This page collects the calculated Debye temperature, formation energy and longitudinal speed of sound of 8 crystals of space group P-6m2, obtained with MACE-MPA-0+D3(BJ) in MACE.

| crystal | elastic Debye temperature (K) | formation energy (eV/atom) | longitudinal speed of sound (km/s) |
|---|---|---|---|
| AlGaIn2Se6 | 195.0 | -0.5175 | 4.0 |
| Y4As2S3 | 277.3 | -1.6332 | 4.9 |
| CsRbNi2Cl6 | 199.3 | -1.3920 | 3.2 |
| Sc2GaInO6 | 512.0 | -2.7581 | 7.1 |
| Lu2GaBiO6 | 322.0 | -2.7046 | 5.0 |
| Y2GaInO6 | 469.1 | -2.8606 | 6.6 |
| Lu2YGaO6 | 404.4 | -3.3357 | 5.6 |
| MgSc2SiO6 | 547.5 | -3.1437 | 8.0 |

The highest formation energy belongs to AlGaIn2Se6 at -0.5175 eV/atom, the lowest formation energy to Lu2YGaO6 at -3.3357 eV/atom. Where the Debye temperature is higher, the formation energy is usually lower.

Not all crystals follow this. Sc2GaInO6 has a higher Debye temperature than Lu2YGaO6 (512.0 K against 404.4 K) but a higher formation energy (-2.7581 eV/atom against -3.3357 eV/atom). Crystals that contain oxygen (5 in the table) average -2.9605 eV/atom in formation energy, the rest -1.1809 eV/atom.